This table contains 14 films that contain yttrium. Their electron affinity, surface energy, ionisation energy and band gap were computed in VASP with PBEsol.

| crystal | crystal structure | film | electron affinity (eV) | surface energy (J/m²) | ionisation energy (eV) | band gap (eV) |
|---|---|---|---|---|---|---|
| YSc2AlInN5(010) | Imm2 | 4.6 Å | 2.7 | 1.0 | 3.8 | 1.082 |
| YZnPO(11-20) | R-3m | 9.6 Å | 3.0 | 1.1 | 4.2 | 1.189 |
| NaYSO(11-20) | P3m1 | 6.4 Å | 2.1 | 0.5 | 4.7 | 2.593 |
| NaLiY2Se4(010) | C2/m | 8.1 Å | 3.0 | 0.8 | 5.0 | 1.975 |
| LaLuY2O6(010) | Cm | 3.6 Å | 1.9 | 1.1 | 4.6 | 2.733 |
| La3YO6(010) | Cm | 5.8 Å | 1.3 | 1.2 | 3.9 | 2.618 |
| YAlN2(11-20) | P3m1 | 3.5 Å | 2.0 | 1.0 | 3.8 | 1.818 |
| Y2Sc2InN5(110) | I4mm | 9.4 Å | 2.6 | 1.0 | 3.5 | 0.840 |
| YSc3InN5(110) | I4mm | 9.2 Å | 2.9 | 1.1 | 3.6 | 0.674 |
| YCrO3(001) | Pnma | 7.8 Å | 3.5 | 1.7 | 3.9 | 0.330 |
| Y2HfO5(001) | Cmcm | 5.4 Å | 1.5 | 1.4 | 4.0 | 2.566 |
| Ba2YNbO6(110) | Fm-3m | 11.9 Å | 2.6 | 1.3 | 5.2 | 2.594 |
| LiYO2(010) | P2_1/c | 6.1 Å | 1.7 | 1.4 | 4.6 | 2.884 |
| YInTeSe(11-20) | R3m | 8.4 Å | 3.3 | 0.5 | 4.2 | 0.823 |

For LiYO2(010) a band gap of 2.884 eV was obtained, the largest in the set, and for YCrO3(001) one of 0.330 eV, the smallest. Crystals with a larger electron affinity tend to have a smaller band gap. Against the trend, a larger electron affinity is found for NaLiY2Se4(010) than for Y2Sc2InN5(110) (3.0 eV and 2.6 eV), whereas the band gap of NaLiY2Se4(010) is larger: 1.975 eV, compared with 0.840 eV.